## Calculated Fermi velocity and density of states near the Fermi level for crystals of two elements

Calculated quantities: Fermi velocity and density of states near the Fermi level. Set: 10 crystals of two elements. Method: PBE. Program: VASP. Atomic positions and cell parameters were taken from a preceding PBEsol relaxation. Unlike the other quantities, the mean atomic mass requires no calculation of the crystal. It is fixed by the formula.

| crystal | mean Fermi velocity (×10⁵ m/s) | DOS within 0.2 eV of the Fermi level (states/eV per atom) | mean atomic mass (u) |
|---|---|---|---|
| GeSn (NiAs type) | 9.9 | 0.5 | 95.67 |
| Cu2Pt (I4/mmm) | 8.0 | 0.4 | 107.39 |
| SbTe3 (R3m) | 7.8 | 0.6 | 126.14 |
| WMo2 (Fmmm) | 7.3 | 0.6 | 125.25 |
| HfN (NiAs type) | 5.1 | 0.3 | 96.25 |
| LaPd2 (P6/mmm) | 4.2 | 0.6 | 117.25 |
| RuMo2 (CdI2 type) | 4.0 | 1.3 | 97.66 |
| Al2W (I4/mmm) | 3.8 | 0.8 | 79.27 |
| CrTe (NiAs type) | 3.7 | 0.7 | 89.80 |
| CoRu (CsCl type) | 3.2 | 1.7 | 80.00 |

In general, where the density of states near the Fermi level is higher, the Fermi velocity is lower. The tendency does not hold for GeSn compared with HfN. Although the density of states near the Fermi level of GeSn is higher (0.5 states/eV per atom against 0.3 states/eV per atom), its Fermi velocity, 9.9 ×10⁵ m/s, is higher than the 5.1 ×10⁵ m/s of HfN. The highest Fermi velocity in the table belongs to GeSn (9.9 ×10⁵ m/s), the lowest to CoRu (3.2 ×10⁵ m/s).